Using GPAW 26.7.0 at the r2SCAN level, we obtained the maximum gap near the Fermi level and defect formation energy of 16 phosphorus vacancies, as listed below.

| crystal | crystal structure | defect | max. gap near the Fermi level (eV) | defect formation energy (eV) |
|---|---|---|---|---|
| AlIn3P4 | P-43m | P vacancy, cell of 31 atoms | 1.33 | 3.4 |
| B2PN | R3m | P vacancy, cell of 51 atoms | 1.23 | 2.3 |
| InP | zinc blende | P vacancy, cell of 31 atoms | 1.03 | 3.2 |
| Cd2AsP3 | C2 | P vacancy (next to 2 P), cell of 23 atoms | 0.99 | 2.2 |
| Na3P | P6_3/mmc | P vacancy, cell of 23 atoms | 0.94 | 3.3 |
| Al4AsP3 | Pm | P vacancy (site 1 of 3), cell of 31 atoms | 0.92 | 4.9 |
| Sr3P4 | Fdd2 | P vacancy (8-fold site), cell of 27 atoms | 0.89 | 1.9 |
| AlP | Pa-3 | P vacancy, cell of 31 atoms | 0.83 | 2.5 |
| In5AsP4 | Cm | P vacancy (site 2 of 4), cell of 29 atoms | 0.69 | 3.0 |
| B6P5N | Cm | P vacancy (site 3 of 3), cell of 35 atoms | 0.68 | 4.9 |
| Al5B2P7 | Imm2 | P vacancy (next to 2 B), cell of 27 atoms | 0.53 | 4.2 |
| Al2In3AsP4 | Cm | P vacancy (site 2 of 4), cell of 29 atoms | 0.53 | 3.2 |
| CuP2 | P2_1/c | P vacancy (5-fold site), cell of 23 atoms | 0.51 | 2.3 |
| Al4InAs2P3 | R3m | P vacancy (next to 3 Al and 1 In), cell of 29 atoms | 0.37 | 4.2 |
| AlIn2SbP2 | Imm2 | P vacancy (next to 2 Al and 2 In), cell of 29 atoms | 0.32 | 3.5 |
| In6AsP5 | C222 | P vacancy (site 1 of 3), cell of 23 atoms | 0.31 | 2.8 |

Separating the 7 crystals that contain aluminium from the rest gives mean defect formation energies of 3.7 eV and 2.9 eV, respectively. Within this set, the maximum gap near the Fermi level shows no evident dependence on the defect formation energy. Defect energies are reported for neutral defects, with atoms exchanged with the pure elements.